## Calculated maximum shift of a host atom, gap between filled and empty levels and outward shift of the neighbours of oxygen vacancies in crystals that contain oxygen

All values in the table are calculated. They cover the maximum shift of a host atom, gap between filled and empty levels and outward shift of the neighbours of 8 oxygen vacancies in crystals that contain oxygen and come from PBE runs in the unnamed plane-wave code.

```
crystal,crystal structure,defect,max. shift of a host atom (Å),gap between filled and empty levels (eV),mean outward shift of neighbours (Å)
Sc2O3,C2/m,"O vacancy (site 1 of 5), cell of 44 atoms",0.074,0.8,0.01
WO3,P6/mmm,"O vacancy (site 2 of 2), cell of 23 atoms",0.109,0.0,0.11
LaGd3O6,Pm,"O vacancy (site 3 of 6), cell of 29 atoms",0.131,0.2,0.05
Ba2AlSbO6,P4/mmm,"O vacancy (next to 2 Sb), cell of 29 atoms",0.176,0.1,-0.06
MgZn2O3,Cmc2_1,"O vacancy (site 3 of 3), cell of 23 atoms",0.202,1.5,-0.11
TiSiO4,P2,"O vacancy (site 6 of 6), cell of 35 atoms",0.459,2.3,-0.26
HfGeO4,Cmmm,"O vacancy (next to 1 Ge and 2 Hf), cell of 23 atoms",0.538,1.8,-0.11
Lu4NbAlO10,Cc,"O vacancy (site 5 of 10), cell of 31 atoms",0.931,1.3,0.09
```

The O vacancy in Lu4NbAlO10 has the largest maximum shift of a host atom in the table (0.931 Å), and the O vacancy in Sc2O3 the smallest maximum shift of a host atom (0.074 Å). On the whole, the maximum shift of a host atom is larger where the gap between filled and empty levels is larger. The tendency does not hold for the O vacancy in Sc2O3 against the O vacancy in Ba2AlSbO6: the gap between filled and empty levels is larger for the O vacancy in Sc2O3 (0.8 eV against 0.1 eV), whereas its maximum shift of a host atom is smaller (0.074 Å against 0.176 Å). Likewise, the O vacancy in TiSiO4 has a larger gap between filled and empty levels than the O vacancy in Lu4NbAlO10 (2.3 eV and 1.3 eV respectively), although the maximum shift of a host atom of the O vacancy in TiSiO4, 0.459 Å, is smaller than that of the O vacancy in Lu4NbAlO10, 0.931 Å.